We start from 17 crystals of four elements. For each of them the table gives the maximum atomic spin moment and volume per atom, calculated at the PBE+U level with VASP.

```
crystal,max. spin moment of an atom (μB),volume per atom (Å³)
EuSi3GeO9 (P-6c2),6.74,12.9
MnHg3OF6 (P6_3mc),4.64,14.7
MnTl2O2F (C2/m),4.56,16.6
Cs5Mn2FeO6 (I-42d),4.40,24.4
MnFeP2O8 (Pmc2_1),4.34,12.0
MgFe4Ag3O8 (C2/m),4.26,11.5
Na4MnAuO5 (Cmcm),3.74,13.6
NbCrSbO6 (P321),3.71,12.4
CrNiCuF6 (P321),3.13,11.9
Sr2YCo3O8 (I4/mcm),2.87,12.3
Ca3CoGe5O14 (P321),2.73,12.7
Mg2Nb2V2O9 (P-3c1),2.59,11.5
Ni2Pb2OF6 (Fd-3m),1.84,14.7
Ca2NiReO6 (I4/m),1.80,11.8
Rb2KNiF5 (P4/mbm),1.78,19.9
VZn2As2O9 (I4cm),1.09,14.8
RbKVF6 (P2_1),0.98,17.1
```

No crystal in the table exceeds EuSi3GeO9 in maximum atomic spin moment (6.74 μB), and none falls below RbKVF6 (0.98 μB). For these crystals, the volume per atom and the maximum atomic spin moment appear to vary independently of each other. Compare MnHg3OF6 and VZn2As2O9. The volume per atom hardly differs (14.7 Å³ against 14.8 Å³), while the maximum atomic spin moment differs clearly (4.64 μB against 1.09 μB). The 3 crystals that contain vanadium have a mean maximum atomic spin moment of 1.55 μB, the others one of 3.61 μB.